### Table of volume per atom, density and maximum zone-centre phonon frequency without LO shift, elemental crystals

This entry records calculated volume per atom, density and maximum zone-centre phonon frequency without LO shift for 8 elemental crystals. All values were obtained with HSE06 as implemented in the unnamed code.

| crystal | volume per atom (Å³) | density (g/cm³) | max. phonon at Γ, no LO shift (cm⁻¹) |
|---|---|---|---|
| Te (P3_121) | 36.5 | 5.80 | 157 |
| Bi (R-3m) | 36.0 | 9.64 | 117 |
| Sn (diamond) | 35.2 | 5.60 | 195 |
| Sn (I4_1/amd) | 27.3 | 7.21 | 127 |
| Ti (hcp) | 17.2 | 4.62 | 176 |
| Ti (P6/mmm) | 16.9 | 4.70 | 251 |
| Ir (hcp) | 14.0 | 22.75 | 193 |
| C (diamond) | 5.6 | 3.58 | 1372 |

The highest maximum zone-centre phonon frequency without LO shift in the table belongs to C, at 1372 cm⁻¹. The lowest belongs to Bi, at 117 cm⁻¹. A higher maximum zone-centre phonon frequency without LO shift generally goes together with a smaller volume per atom in this table. Sn (diamond) and Ti (hcp) run against this tendency. Sn (diamond) has the higher maximum zone-centre phonon frequency without LO shift of the two (195 cm⁻¹ against 176 cm⁻¹), yet its volume per atom is larger (35.2 Å³ against 17.2 Å³).